The following table collects calculated work function, band gap and mean nearest-neighbour distance for 11 films with (001) faces that contain lead. We obtain them with PBEsol in VASP.

```
crystal	crystal structure	film	work function (eV)	band gap (eV)	mean nearest-neighbour distance (Å)
Pb(001)	fcc	12.3 Å	3.82	0.00	3.425
KPb2(001)	–	8 Å, Pb at the surface	4.36	0.00	3.197
ScPb2Se3(001)	–	8 Å, Pb at the surface	3.19	0.00	2.783
PbBi2(001)	–	7 Å, Bi at the surface	4.50	0.00	3.432
Pb3SeS2(001)	Immm	19.0 Å	4.20	0.00	2.861
Pb3Te2Se(001)	Immm	6.7 Å	4.58	0.00	3.067
Cd2PbTe3(001)	–	10 Å, Cd at the surface	5.26	0.00	3.065
Pb3TeSe2(001)	Immm	6.6 Å	4.20	0.00	3.054
MgPb(001)	Pmma	5.3 Å	4.05	0.00	3.167
PbSb2(001)	–	7 Å, Sb at the surface	4.79	0.00	3.362
SrCuPbO4(001)	–	12 Å, Pb at the surface	4.96	0.00	2.072
```

Across the table, the work function and the mean nearest-neighbour distance vary without any evident connection. Of all entries, PbBi2(001) has the largest mean nearest-neighbour distance, at 3.432 Å, and SrCuPbO4(001) the smallest mean nearest-neighbour distance, at 2.072 Å.